The following table gives bulk modulus, volume per atom, maximum zone-centre phonon frequency without LO shift and minimum optical phonon frequency for 13 crystals of space group F-43m that contain tin. These are calculated values, obtained with the unnamed plane-wave code at the PBEsol level.

```
crystal    bulk modulus (GPa)  volume per atom (Å³)  max. phonon at Γ, no LO shift (cm⁻¹)  min. optical phonon at Γ (cm⁻¹)
SnSiO4                 110.21                22.370                                1080.1                          -120.52
LiCdAuSn                73.13                18.756                                 254.9                            88.59
SiSn6O8                 42.35                18.159                                 822.4                           -55.16
InCu4Sn                113.92                14.817                                 284.7                            56.46
Fe2PtSn                177.91                14.568                                 205.1                           150.52
Fe2IrSn                200.90                14.116                                 218.7                           168.44
Cu4AgSn                130.75                13.920                                 318.6                            66.06
Cu4AuSn                138.62                13.915                                 319.3                            48.64
Fe2RuSn                199.72                13.845                                 232.9                           179.51
Cu4PdSn                145.96                13.444                                 340.6                            61.55
Fe2NiSn                170.90                13.019                                 246.7                           181.95
Fe2CoSn                186.02                12.767                                 250.7                           179.55
Mg4SiSnO8              157.61                10.429                                 777.4                           161.34
```

The data suggest that the maximum zone-centre phonon frequency without LO shift is generally lower for crystals with a higher minimum optical phonon frequency. Compare Fe2CoSn with Fe2PtSn: minimum optical phonon frequency 179.55 cm⁻¹ against 150.52 cm⁻¹, maximum zone-centre phonon frequency without LO shift 250.7 cm⁻¹ against 205.1 cm⁻¹. Here the higher minimum optical phonon frequency comes with a higher maximum zone-centre phonon frequency without LO shift, contrary to the tendency. Another exception concerns Mg4SiSnO8 and InCu4Sn. Although Mg4SiSnO8 has the higher minimum optical phonon frequency of the two, 161.34 cm⁻¹ as opposed to 56.46 cm⁻¹, its maximum zone-centre phonon frequency without LO shift of 777.4 cm⁻¹ is higher than the 284.7 cm⁻¹ found for InCu4Sn. The 3 crystals that contain oxygen have a mean maximum zone-centre phonon frequency without LO shift of 893.3 cm⁻¹, against 267.2 cm⁻¹ for the remainder. The phonon table reports imaginary frequencies as negative numbers. A structure showing such a value is not stable in the form considered.